Density of states near the Fermi level and formation energy of crystals of space group R3m that contain oxygen

For 19 crystals of space group R3m that contain oxygen, we calculated the density of states near the Fermi level and formation energy with PBEsol, using VASP. The results are collected in the following table.

```
crystal    DOS within 0.2 eV of the Fermi level (states/eV per atom)  formation energy (eV/atom)
SrGeCO                                                          1.16                       0.174
TiBiO3                                                          0.59                      -2.111
MgCdCo2O4                                                       0.56                      -1.208
Zn3Cu2O5                                                        0.54                      -1.063
InFeO3                                                          0.49                      -1.122
MgCd2CuO4                                                       0.44                      -1.224
ZrNbSn2O6                                                       0.42                      -2.264
Zr2Hf3NO4                                                       0.42                      -2.292
LiMoSO                                                          0.37                      -1.356
LaZnFeO4                                                        0.37                      -2.050
GaInCuO4                                                        0.32                      -1.412
ZnAlAuO4                                                        0.31                      -1.397
GaAgTeO                                                         0.31                      -0.394
ZnGaAuO4                                                        0.26                      -1.030
ZnInAuO4                                                        0.24                      -0.881
BaHfO2                                                          0.21                      -2.364
MnAsO3                                                          0.15                      -1.400
Ga2CO                                                           0.13                      -0.490
HfSnNO                                                          0.12                      -1.651
```

Knowing the density of states near the Fermi level of a crystal here does not tell you much about its formation energy.